Computed ionisation energy and energy above the bulk for sheets that contain antimony

For 9 sheets that contain antimony, the ionisation energy and energy above the bulk have been calculated with PBE+D3(BJ), using GPAW. The results are collected in the table below.

| crystal | form | ionisation energy (eV) | energy above the bulk (J/m²) |
|---|---|---|---|
| AgSbBr4 | 3 layers | 6.02 | 0.22 |
| BiSbSe3 | 2 layers | 5.38 | 0.42 |
| BiSbBr6 | single layer | 6.76 | 0.17 |
| SbAsI6 | 2 layers | 5.94 | 0.23 |
| BiSb5Te6Se3 | 2 layers | 4.79 | 0.44 |
| Sb6Te8S | 2 layers | 4.75 | 0.44 |
| Bi5SbTe9 | single layer | 5.26 | 0.45 |
| Bi2Sb2Te3S3 | 2 layers | 5.07 | 0.39 |
| BiSb3Te6 | 3 layers | 4.64 | 0.45 |

For the 5 entries that contain tellurium, the mean energy above the bulk amounts to 0.43 J/m², as against 0.26 J/m² for the remainder. Crystals with a higher energy above the bulk tend to have a lower ionisation energy, although the relation is not strict. One departure from the trend concerns Bi5SbTe9 and BiSb5Te6Se3. With an energy above the bulk of 0.45 J/m², Bi5SbTe9 lies above BiSb5Te6Se3 at 0.44 J/m², but its ionisation energy, 5.26 eV, is higher than that of BiSb5Te6Se3, 4.79 eV.